The band gaps in the following table are calculated values. They were obtained with PBEsol in Quantum ESPRESSO 7.5 for 11 crystals of space group P-3m1. Unlike the other columns, the mean atomic mass comes straight from the formula and not from the calculations.

| crystal | band gap (eV) | mean atomic mass (u) |
|---|---|---|
| YScGa2O6 | 2.69 | 37 |
| K3NaTe2O8 | 2.50 | 37 |
| ScGa2InO6 | 2.16 | 40 |
| Sr2CaSe3 | 1.96 | 75 |
| Sc3GaCu4O8 | 1.04 | 37 |
| ScGa3Cu4O8 | 0.95 | 40 |
| ScTaInC | 0.00 | 88 |
| TiAl2Ru3 | 0.00 | 68 |
| ZrHf2C2N | 0.00 | 81 |
| RhRu | 0.00 | 102 |
| La2ScIn9 | 0.00 | 113 |

On the whole, the mean atomic mass falls as the band gap rises: where the band gap is larger, the mean atomic mass is mostly lower. One exception is ScGa2InO6, whose band gap of 2.16 eV is larger than the 1.04 eV of Sc3GaCu4O8, whilst its mean atomic mass, 40 u, is higher than 37 u. If you split the table into the 5 crystals that contain oxygen and the rest, the mean band gap is 1.87 eV for the first group and 0.33 eV for the second.